A survey of band gaps in crystals that contain sulfur

Here we compare 13 crystals that contain sulfur in terms of their band gaps. The values were computed with LDA, using GPAW 26.7.0 with local orbitals. These calculations start from structures previously relaxed with r2SCAN+rVV10. Only the mean atomic mass is not a calculated quantity here. It is determined by the chemical formula.

```
crystal             band gap (eV)  mean atomic mass (u)
PdGeS3 (C2/m)               0.946                  55.0
Ge4Se3S (Pm)                0.871                  69.9
Mo2Te3S (Cm)                0.609                 101.1
In2Ge2S5 (P-3m1)            0.368                  59.5
Pb4Se3S (Pmm2)              0.268                 137.2
Pb2SeS (P4mm)               0.242                 131.4
Sc4GeTe6S (P-3m1)           0.187                  87.5
ReSnS4 (P2/m)               0.000                  72.2
Hf2TiSe4S2 (P-3m1)          0.000                  87.2
ReMoSe2S2 (P3m1)            0.000                  84.0
Zr2TiSe4S2 (P-3m1)          0.000                  67.8
NbReSe2S2 (P3m1)            0.000                  83.5
Co2P2Se3S3 (R3)             0.000                  51.3
```

In this table, the mean atomic mass and the band gap show no clear relation to each other. For the 4 crystals that contain germanium, the band gap averages 0.593 eV. The other crystals in the table average 0.124 eV. Band gaps calculated with LDA are usually smaller than measured ones.